The formation energy, volume per atom and basal-plane phonon-limited resistivity at 300 K shown in the table for 21 crystals of space group P6_3/mmc are not measured but computed, using r2SCAN as implemented in the unnamed code.

```
crystal    formation energy (eV/atom)  volume per atom (Å³)  basal-plane phonon-limited resistivity at 300 K (μΩ cm)
NiCu3                          0.0396                  11.1                                                     3.68
MgAg3                         -0.1226                  17.5                                                     3.80
AlCu3                         -0.1995                  12.1                                                     5.04
Ti2GaC                        -0.8885                  13.6                                                    10.57
Ti3AlC2                       -0.9294                  12.7                                                    12.34
Ti3GaC2                       -0.9719                  12.5                                                    13.53
TiNb2AlC2                     -0.7973                  13.1                                                    15.78
ZrInNi2                       -0.4281                  15.9                                                    18.98
V2SnC                         -0.4144                  13.5                                                    20.80
ScP                           -1.6556                  19.1                                                    23.35
ZrP                           -1.5655                  18.7                                                    25.10
GaMo2C                        -0.1567                  13.2                                                    25.11
NbNi3                         -0.2665                  12.0                                                    25.45
V2GeC                         -0.5662                  11.7                                                    28.52
Ru3Mo                         -0.0539                  14.0                                                    29.80
Ta2Al3Ni                      -0.5330                  14.6                                                    31.56
Ta2Al3Pt                      -0.6995                  15.4                                                    32.15
TiAlMo2C2                     -0.5619                  12.1                                                    44.45
LaZnSi                        -0.7267                  22.5                                                    46.77
Ta2Al3Rh                      -0.6280                  15.2                                                    56.06
RuB2                          -0.2955                   8.9                                                    92.60
```

In this table, the basal-plane phonon-limited resistivity at 300 K and the volume per atom show no clear relation to each other. RuB2 stands out with a basal-plane phonon-limited resistivity at 300 K of 92.60 μΩ cm, the highest in the table, while the basal-plane phonon-limited resistivity at 300 K of NiCu3, at 3.68 μΩ cm, is the lowest. Although ZrP and NbNi3 hardly differ in basal-plane phonon-limited resistivity at 300 K (25.10 μΩ cm and 25.45 μΩ cm), they are clearly apart in volume per atom, the values being 18.7 Å³ for ZrP and 12.0 Å³ for NbNi3.